For this exercise we calculated the volume per atom and formation energy of 16 crystals of space group P-3m1 that contain selenium with PBEsol, using VASP, and collected the results in the table.

```
crystal      volume per atom (Å³)  formation energy (eV/atom)
CrNiSe2                    15.544                       -0.31
CsNaSeO4                   17.839                       -1.38
Nd2SeO2                    18.412                       -3.03
LiGaSe2                    18.838                       -0.77
Ge3SeS2                    19.811                       -0.26
Zn3Te2Se                   21.214                       -0.23
ZnCd5Se6                   21.688                       -0.45
Cd5HgSe6                   22.505                       -0.40
Ba2TiNbSe6                 25.240                       -1.43
Cd3Te2Se                   25.449                       -0.32
Hg3Te2Se                   25.716                       -0.07
Ba3CaRu2Se9                25.960                       -0.94
GePb2Se3                   25.984                       -0.42
Nd2Se3                     27.020                       -1.72
Sr3SeS2                    27.722                       -2.15
WMo2Se9                    29.202                        0.20
```

We looked for a link between the volume per atom and the formation energy in this table and found none that is clear. Ba2TiNbSe6 (25.240 Å³) and Hg3Te2Se (25.716 Å³) are close in volume per atom, yet they stand well apart in formation energy, at -1.43 eV/atom and -0.07 eV/atom.